The table lists the Young's modulus, lattice parameter b, Poisson's ratio and transverse speed of sound of 9 crystals of space group P1 that contain antimony. All values were calculated with PET-OMAD-S in UPET 0.3.1. Some of these crystals exist only as calculations. Whether all of them can be made is not shown here.

```json
[
  {"crystal": "AlGa10SbP12", "Young's modulus (GPa)": 73, "b (Å)": 7.78, "Poisson's ratio": 0.3345, "transverse speed of sound (km/s)": 2.6},
  {"crystal": "Zn2SnPbSb2As2", "Young's modulus (GPa)": 51, "b (Å)": 7.52, "Poisson's ratio": 0.3225, "transverse speed of sound (km/s)": 1.8},
  {"crystal": "TaNbSb2", "Young's modulus (GPa)": 170, "b (Å)": 7.38, "Poisson's ratio": 0.2980, "transverse speed of sound (km/s)": 2.5},
  {"crystal": "AlGa2In3Sb6", "Young's modulus (GPa)": 55, "b (Å)": 7.72, "Poisson's ratio": 0.2956, "transverse speed of sound (km/s)": 2.0},
  {"crystal": "Al3Ga2InSb6", "Young's modulus (GPa)": 64, "b (Å)": 7.57, "Poisson's ratio": 0.2825, "transverse speed of sound (km/s)": 2.2},
  {"crystal": "Ga4In2Sb3AsP2", "Young's modulus (GPa)": 74, "b (Å)": 7.27, "Poisson's ratio": 0.2773, "transverse speed of sound (km/s)": 2.3},
  {"crystal": "Ga4In2SbAs3P2", "Young's modulus (GPa)": 81, "b (Å)": 7.10, "Poisson's ratio": 0.2772, "transverse speed of sound (km/s)": 2.5},
  {"crystal": "Ga7Sb3As2P2", "Young's modulus (GPa)": 88, "b (Å)": 7.08, "Poisson's ratio": 0.2552, "transverse speed of sound (km/s)": 2.6},
  {"crystal": "Ga7Sb3As3P", "Young's modulus (GPa)": 87, "b (Å)": 7.12, "Poisson's ratio": 0.2524, "transverse speed of sound (km/s)": 2.5}
]
```

The lattice parameter b ranges from 7.08 Å for Ga7Sb3As2P2 to 7.78 Å for AlGa10SbP12. The Poisson's ratio and the lattice parameter b tend to rise together. A higher Poisson's ratio usually comes with a larger lattice parameter b. Compare Zn2SnPbSb2As2 and AlGa2In3Sb6. The Poisson's ratio of Zn2SnPbSb2As2 is higher: 0.3225 against 0.2956. But its lattice parameter b is smaller: 7.52 Å against 7.72 Å. TaNbSb2 and Al3Ga2InSb6 form a further exception. With 0.2980, TaNbSb2 has a higher Poisson's ratio than Al3Ga2InSb6 with 0.2825. But the lattice parameter b of TaNbSb2 is smaller: 7.38 Å for TaNbSb2, 7.57 Å for Al3Ga2InSb6. Crystals that contain aluminium: 3 entries, mean lattice parameter b 7.69 Å. All others: mean lattice parameter b 7.25 Å.